Distance to the site's neighbours and change in volume per atom across a set of point defects in crystals that contain aluminium

This table collects calculated values for 17 point defects in crystals that contain aluminium. The properties shown are distance to the site's neighbours and change in volume per atom, and every value comes from PET-OMAD-S calculations in UPET.

| crystal | crystal structure | defect | mean distance to neighbours (Å) | change in volume (%) |
|---|---|---|---|---|
| GaAlP2 | P-4m2 | Ge-doped, cell of 32 atoms | 2.3477 | −0.2 |
| AlPt | P2_13 | Cd-doped, cell of 32 atoms | 2.7284 | 1.3 |
| AlInAsP | R3m | 25% Sn | 2.6651 | 0.9 |
| GaAlAs2 | Cm | Ge-doped, −0.8% biaxial strain in the (100) plane, cell of 32 atoms | 2.4094 | 0.3 |
| Al | P6_3/mmc | Pb-doped, +2% biaxial strain in the (0001) plane, cell of 36 atoms | 2.9874 | 1.6 |
| Al6CuPt2 | P-3m1 | 4.17% Ge | 2.7884 | 0.0 |
| Y2Al2SiGe | C2/m | 16.7% As | 2.8612 | 0.0 |
| AlPt2 | Pnma | 12.5% Pd | 2.7837 | −0.3 |
| Al2Cu | P-3m1 | Au-doped, +2% biaxial strain in the (0001) plane, cell of 27 atoms | 2.7813 | 0.9 |
| NbAl5 | R-3c | W-doped, cell of 36 atoms | 2.7907 | −0.9 |
| TiAl3 | I4/mmm | 4.17% Hg | 2.8097 | 1.1 |
| AlGa6As5P2 | R3m | 25% Se | 2.5382 | 1.8 |
| Al3GaSb4 | P-4m2 | Ge-doped, cell of 32 atoms | 2.4642 | −1.2 |
| Ti2NbAl9 | C2/m | Sn-doped, cell of 36 atoms | 2.8746 | 1.0 |
| Al5Ga2 | R-3m | 20% Pb | 3.1959 | 17.2 |
| Al2B3N5 | Cm | 11.1% Si | 1.7510 | 3.0 |
| Al2Ga3SbAs4 | R3m | Ge-doped, cell of 30 atoms | 2.4885 | 0.3 |

The crystal with the largest change in volume per atom is Al5Ga2 with 20% Pb (17.2 %), and the one with the smallest change in volume per atom is Ge-doped Al3GaSb4 (−1.2 %). If we compare the change in volume per atom with the distance to the site's neighbours, no clear pattern appears. Knowing one of them here does not tell us much about the other.